Computed Debye temperature and formation energy for crystals of space group Ama2

For 9 crystals of space group Ama2, the table gives the Debye temperature and formation energy as obtained from SevenNet-l3i5 calculations carried out with SevenNet.

<table>
<tr><th>crystal</th><th>elastic Debye temperature (K)</th><th>formation energy (eV/atom)</th></tr>
<tr><td>Mn2FeSn</td><td>360.91</td><td>0.06</td></tr>
<tr><td>GaCuHg2S4</td><td>213.75</td><td>-0.34</td></tr>
<tr><td>ZnCu2GeTe4</td><td>172.45</td><td>-0.16</td></tr>
<tr><td>CdAg2SnS4</td><td>191.59</td><td>-0.36</td></tr>
<tr><td>Ag2HgSnS4</td><td>179.36</td><td>-0.24</td></tr>
<tr><td>Zn2SiGeAs4</td><td>241.54</td><td>-0.16</td></tr>
<tr><td>Ni2AuSn</td><td>189.89</td><td>-0.06</td></tr>
<tr><td>Cu2HgSnTe4</td><td>156.88</td><td>-0.16</td></tr>
<tr><td>BaTiSnPbO6</td><td>290.83</td><td>-2.22</td></tr>
</table>

Between the Debye temperature and the formation energy there is no clear relation in this table.